Listed below are 12 films that contain antimony together with their mean nearest-neighbour distance and surface energy. Each value is the result of a PET-OMat-S+D3(BJ) calculation performed in UPET.

| crystal | crystal structure | film | mean nearest-neighbour distance (Å) | surface energy (J/m²) |
|---|---|---|---|---|
| RhSb2(001) | P2_1/c | 12.0 Å | 2.58 | 1.25 |
| LaZnSbO(100) | P4/nmm | 8.4 Å | 2.46 | 0.94 |
| Al3InSb2P2(010) | Cm | 8.4 Å | 2.45 | 0.79 |
| Al2GaSbAs2(11-20) | P3m1 | 8.3 Å | 2.49 | 0.76 |
| Al2InSbAs2(010) | Imm2 | 8.5 Å | 2.54 | 0.75 |
| Ga6Sb2AsP3(100) | C2 | 12.3 Å | 2.42 | 0.73 |
| GaAlSb2(11-20) | R3m | 8.8 Å | 2.66 | 0.71 |
| AlGa2Sb3(11-20) | P3m1 | 6.6 Å | 2.67 | 0.71 |
| Al2InSb2As(010) | Cm | 8.7 Å | 2.56 | 0.68 |
| GaSb(110) | zinc blende | 17.1 Å | 2.65 | 0.67 |
| Al2Ga2InSb5(11-20) | R3m | 8.8 Å | 2.68 | 0.64 |
| In4SbAs3(11-20) | P3m1 | 6.7 Å | 2.67 | 0.57 |

The largest mean nearest-neighbour distance in the table belongs to Al2Ga2InSb5(11-20) (2.68 Å), the smallest to Ga6Sb2AsP3(100) (2.42 Å). There is a general tendency for the mean nearest-neighbour distance to be smaller in crystals with a higher surface energy. One departure from the trend concerns RhSb2(001) and Ga6Sb2AsP3(100). With a surface energy of 1.25 J/m², RhSb2(001) lies above Ga6Sb2AsP3(100) at 0.73 J/m², but its mean nearest-neighbour distance, 2.58 Å, is larger than that of Ga6Sb2AsP3(100), 2.42 Å.